### Results for crystals that contain magnesium, minimum direct gap, Poisson's ratio and longitudinal speed of sound

With r2SCAN in VASP, the minimum direct gap, Poisson's ratio and longitudinal speed of sound were calculated for 10 crystals that contain magnesium. The results are listed in the table.

\begin{tabular}{lrrrr}
\hline
crystal & structure & minimum direct gap (eV) & Poisson's ratio & longitudinal speed of sound (km/s) \\
\hline
MgS & zinc blende & 4.16 & 0.3422 & 6.58 \\
MgSnPbTe3 & P3m1 & 0.86 & 0.2727 & 3.46 \\
Mg4TeS3 & P3m1 & 1.89 & 0.3415 & 5.40 \\
Mg2TeS & R3m & 2.07 & 0.3368 & 4.71 \\
MgAgF3 & cubic perovskite & 3.22 & 0.2943 & 5.44 \\
MgBe3Te4 & P-43m & 2.52 & 0.2705 & 4.46 \\
RbMg4As2P & P4/mmm & 1.77 & 0.2543 & 4.29 \\
MgH2 & rutile & 5.27 & 0.2122 & 8.49 \\
Mg2SiO4 & spinel & 5.99 & 0.2254 & 10.18 \\
CsMg4As2P & P4/mmm & 1.74 & 0.2176 & 4.32 \\
\hline
\end{tabular}

In most cases, a higher longitudinal speed of sound goes with a larger minimum direct gap. Exceptions may occur. One exception is Mg4TeS3 compared with MgBe3Te4: Mg4TeS3 has the higher longitudinal speed of sound of the two (5.40 km/s against 4.46 km/s), yet its minimum direct gap is smaller (1.89 eV against 2.52 eV). The crystals that contain tellurium number 4. A mean minimum direct gap of 1.83 eV is found for them, against 3.69 eV for the rest. The minimum direct gap ranges from 0.86 eV for MgSnPbTe3 to 5.99 eV for Mg2SiO4.